**Table of minimum optical phonon frequency and maximum zone-centre phonon frequency without LO shift for crystals that contain hafnium**

The table lists the minimum optical phonon frequency and maximum zone-centre phonon frequency without LO shift of 18 crystals that contain hafnium, calculated with PET-OMat-S in UPET.

| crystal | structure | min. optical phonon at Γ (cm⁻¹) | max. phonon at Γ, no LO shift (cm⁻¹) |
|---|---|---|---|
| HfW2N3 | P2/m | -234 | 620.0 |
| HfWO2 | P-6 | -151 | 492.8 |
| Hf2MoN3 | Immm | -134 | 520.5 |
| ZrHf2NbSi4 | Pmm2 | -51 | 360.8 |
| HfTiW2N4O4 | Cm | -34 | 884.6 |
| HfTi2TaSi4 | Pmm2 | 45 | 383.3 |
| Hf3WO8 | P-4m2 | 54 | 656.7 |
| HfV2CN2 | I4/mmm | 57 | 653.7 |
| HfTa3Al2C2 | P3m1 | 57 | 653.8 |
| Zr3Hf3N8 | R-3m | 65 | 772.6 |
| Hf2Au | I4/mmm | 71 | 162.8 |
| Sc3HfRu8 | R3m | 71 | 292.5 |
| ErZrHf2 | Pmm2 | 76 | 152.5 |
| HfTiGe | P4/nmm | 93 | 246.0 |
| HfTi2NbO8 | P422 | 99 | 693.0 |
| HfTi5N6 | P2/m | 129 | 599.3 |
| HfTa2C3 | Cmcm | 132 | 627.6 |
| HfNiGe | half-Heusler | 191 | 237.1 |

Knowing the maximum zone-centre phonon frequency without LO shift of a crystal here says little about its minimum optical phonon frequency. For HfW2N3 and HfTa2C3, the maximum zone-centre phonon frequency without LO shift is almost the same (620.0 cm⁻¹ and 627.6 cm⁻¹), while the minimum optical phonon frequency is -234 cm⁻¹ for the first and 132 cm⁻¹ for the second.

A negative frequency in the table should be read as an imaginary one. It signals that this form of the structure is not stable.